**How crystals that contain tantalum compare in densities of states near the Fermi level**

Using VASP and LDA, we calculated the densities of states near the Fermi level for 11 crystals that contain tantalum, and the table shows the results. The atomic positions and cell shapes come from an earlier relaxation with r2SCAN. The mean atomic mass is not a calculated result. It follows directly from each crystal's formula.

| crystal | structure | DOS within 0.2 eV of the Fermi level (states/eV per atom) | mean atomic mass (u) |
|---|---|---|---|
| TaFeO4 | Cmmm | 0.48 | 50.13 |
| Ti2TaMoSi4 | Pmm2 | 0.52 | 60.62 |
| TaNb3B4 | Pm-3m | 0.22 | 62.86 |
| Zr2TaNbN4 | Pmm2 | 0.33 | 64.04 |
| TiTa2CN2 | Pm | 0.41 | 74.97 |
| Ta2CrMoP4 | P3m1 | 0.54 | 79.22 |
| TaNbGe4 | F222 | 0.35 | 94.06 |
| Ta2ReMoP4 | P3m1 | 0.42 | 95.99 |
| TaN | WC type | 0.04 | 97.48 |
| TaGe2 | P6_222 | 0.38 | 108.74 |
| TaW3Mo2 | Amm2 | 0.46 | 154.06 |

In this set, the mean atomic mass does not follow the density of states near the Fermi level in any obvious way. Among the 4 crystals that contain molybdenum, the mean density of states near the Fermi level is 0.48 states/eV per atom. The remaining crystals average 0.32 states/eV per atom. Ta2CrMoP4 has the highest density of states near the Fermi level in the table, at 0.54 states/eV per atom, and TaN the lowest, at 0.04 states/eV per atom.